Formation energies of crystals of four elements, calculated values

Below are 14 crystals of four elements with their formation energies. The values were calculated with PBEsol, using GPAW 26.7.0. Unlike the other columns, the mean atomic mass follows directly from the formula.

| crystal | structure | mean atomic mass (u) | formation energy (eV/atom) |
|---|---|---|---|
| Mg3ZnSi4N8 | P1 | 22.67 | −1.1577 |
| VZn2BAs4 | I-4 | 61.52 | 0.0917 |
| Ni3RuSiGe | Pmn2_1 | 62.98 | −0.4465 |
| HfTiMoN3 | I4mm | 60.72 | −1.3627 |
| Ti3Co2Pt2Si | Pm | 84.96 | −0.6523 |
| AlFeSb2O6 | C2/m | 42.23 | −1.5167 |
| HgPb3Te3Se | Amm2 | 160.50 | −0.3001 |
| NaAgBi2O6 | R3 | 64.48 | −0.9190 |
| Ni3Pt2RuSi3 | Amm2 | 83.51 | −0.6079 |
| ZrTiSe2S2 | Cmmm | 60.19 | −1.2114 |
| NbInGe2O8 | I-4m2 | 40.08 | −1.9186 |
| PtRuSiGe | Pmc2_1 | 99.22 | −0.5611 |
| MnFeSb2O6 | R3 | 45.03 | −1.2948 |
| CsKAg2O2 | Immm | 69.96 | −0.7720 |

VZn2BAs4 has the highest formation energy in the table (0.0917 eV/atom). The lowest formation energy belongs to NbInGe2O8 (−1.9186 eV/atom). As a tendency, a higher formation energy goes with a higher mean atomic mass. VZn2BAs4 and Ti3Co2Pt2Si go against this. The formation energy of VZn2BAs4 is higher (0.0917 eV/atom against −0.6523 eV/atom), but its mean atomic mass is lower (61.52 u against 84.96 u). Of the crystals, 5 contain oxygen. Their mean formation energy is −1.2842 eV/atom, that of the others −0.6898 eV/atom.